### Crystals of four elements and their calculated minimum direct gaps

For 11 crystals of four elements, the table gives the minimum direct gaps as obtained from RPBE calculations carried out with Quantum ESPRESSO. These calculations start from structures relaxed with PBEsol, not with the method used for the properties themselves. The column with the mean atomic mass is taken from the formula of each crystal rather than computed.

```
crystal	mean atomic mass (u)	minimum direct gap (eV)
K2S3N2O3 (Pm)	25.0	1.248
Zr2SiGeO8 (I-4)	34.3	4.372
YV2InO8 (I-4)	36.1	2.157
Li2TaNbO6 (R-3)	38.4	3.104
BaSrTi2O6 (Imm2)	41.7	2.095
Hf2SiGeO8 (I-4)	48.8	4.929
LiZnAgS2 (I-4m2)	48.9	1.031
Y2ScInN4 (R3m)	49.2	1.555
Al2GaAs2P (P3m1)	50.8	1.535
ZnAg2GeS4 (I-4)	60.2	1.033
Cs2Ca2BrCl5 (Cmmm)	60.3	5.388
```

The largest minimum direct gap in the table belongs to Cs2Ca2BrCl5 (5.388 eV), the smallest to LiZnAgS2 (1.031 eV). If the crystals are sorted by mean atomic mass, their minimum direct gap shows no clear pattern.

Taking the 3 crystals that contain sulfur as one group and the rest as another, the mean minimum direct gap comes to 1.104 eV and 3.142 eV. In mean atomic mass, Hf2SiGeO8 and LiZnAgS2 hardly differ (48.8 u against 48.9 u). In minimum direct gap, however, they are well apart, at 4.929 eV and 1.031 eV.